**Calculated density and volume per atom: crystals that contain tantalum**

Below are density and volume per atom for 8 crystals that contain tantalum. The values were computed with PBE, using the unnamed code. Mean atomic masses are taken from the formulas, not from the calculations.

<table>
<tr><th>crystal</th><th>density (g/cm³)</th><th>volume per atom (Å³)</th><th>mean atomic mass (u)</th></tr>
<tr><td>Ta3N (P4/mmm)</td><td>14.9</td><td>15.53</td><td>139.2</td></tr>
<tr><td>SrMgTa3Sb (P-6m2)</td><td>9.2</td><td>23.34</td><td>129.4</td></tr>
<tr><td>TaSe2 (rutile)</td><td>8.0</td><td>23.55</td><td>113.0</td></tr>
<tr><td>TaSBr (P4/mmm)</td><td>7.6</td><td>21.21</td><td>97.6</td></tr>
<tr><td>TaN (R-3m)</td><td>15.0</td><td>10.77</td><td>97.5</td></tr>
<tr><td>TaBi2O5 (I4mm)</td><td>8.8</td><td>16.03</td><td>84.9</td></tr>
<tr><td>TiTa2Si3 (P4/mmm)</td><td>5.7</td><td>23.83</td><td>82.3</td></tr>
<tr><td>TaAl4 (Im-3m)</td><td>4.2</td><td>22.70</td><td>57.8</td></tr>
</table>

Volume per atom and density tend to move in opposite directions: where volume per atom is larger, density is mostly lower. Against the tendency: volume per atom 23.34 Å³ for SrMgTa3Sb and 21.21 Å³ for TaSBr, density 9.2 g/cm³ and 7.6 g/cm³. The density of SrMgTa3Sb is thus higher despite its larger volume per atom. The density of SrMgTa3Sb exceeds that of TaSBr while its volume per atom is also larger. Density is mean atomic mass divided by volume per atom, and the atoms of SrMgTa3Sb are heavier on average (129.4 u against 97.6 u). Likewise, TaSe2 has a larger volume per atom than TaAl4 (23.55 Å³ against 22.70 Å³) and still a higher density (8.0 g/cm³ against 4.2 g/cm³). Mean atomic mass: 113.0 u for TaSe2, 57.8 u for TaAl4. This explains why TaSe2 is denser than TaAl4 even though its volume per atom is larger, because density equals mean atomic mass over volume per atom. Density: maximum 15.0 g/cm³ (TaN), minimum 4.2 g/cm³ (TaAl4).